This table holds calculated minimum direct gaps for 8 crystals of space group P3m1. The calculations used AM05 as implemented in SIESTA. The structures used here were first relaxed with PBEsol. Unlike the other columns, the mean atomic mass follows directly from the formula.

```
crystal     minimum direct gap (eV)  mean atomic mass (u)
Cs3BiSbBr9                     2.11                103.47
Mg4TeSe2S                      1.56                 51.85
CdSiCS                         0.76                 46.14
Ga3AlN4                        2.44                 36.52
Mg3Zn2CdO6                     0.87                 34.34
GaAlN2                         2.88                 31.18
YAl3N4                         2.53                 28.23
GaAl3N4                        3.42                 25.84
```

Where the minimum direct gap is larger, the mean atomic mass is usually lower. Compare Cs3BiSbBr9 and CdSiCS: minimum direct gap 2.11 eV against 0.76 eV, mean atomic mass 103.47 u against 46.14 u. Despite the larger minimum direct gap, Cs3BiSbBr9 has the higher mean atomic mass.